The density of states near the Fermi level and mean nearest-neighbour distance of crystals that contain palladium

Calculations with HSE06 in the unnamed code supplied the density of states near the Fermi level and mean nearest-neighbour distance of the 17 crystals that contain palladium shown in the table.

```
crystal    structure  DOS within 0.2 eV of the Fermi level (states/eV per atom)  mean nearest-neighbour distance (Å)
CoPd5C2           C2                                                       0.33                                 1.95
NiPdGe        P4/nmm                                                       0.13                                 2.39
Pd3Se2           R32                                                       0.29                                 2.53
Cu3Pd       P6_3/mmc                                                       0.24                                 2.60
Ta3Pd          Pm-3n                                                       0.72                                 2.66
Ti2Pd         P4/nmm                                                       0.75                                 2.68
NiPd2Sn      Heusler                                                       0.41                                 2.69
TiPd          P2_1/m                                                       0.77                                 2.70
Pd5Mo          P-62m                                                       0.57                                 2.72
Fe2PdPt5      I4/mmm                                                       0.39                                 2.74
NiPd2Sn       P4/mmm                                                       0.31                                 2.76
InAu2PdSb       P3m1                                                       0.33                                 2.77
AuPd2Sn       P4/mmm                                                       0.45                                 2.81
TaPd            R-3m                                                       0.75                                 2.83
Ag3Pd         I4/mmm                                                       0.23                                 2.87
Au3Pd         I4/mmm                                                       0.25                                 2.87
Y3Zn2Pd       P4/mmm                                                       0.52                                 3.06
```

Of all entries, the largest mean nearest-neighbour distance belongs to Y3Zn2Pd (3.06 Å) and the smallest mean nearest-neighbour distance to CoPd5C2 (1.95 Å). The density of states near the Fermi level does not follow the mean nearest-neighbour distance in any evident manner here. The mean nearest-neighbour distance hardly distinguishes TaPd from Au3Pd, at 2.83 Å and 2.87 Å, whereas the density of states near the Fermi level differs clearly: 0.75 states/eV per atom against 0.25 states/eV per atom.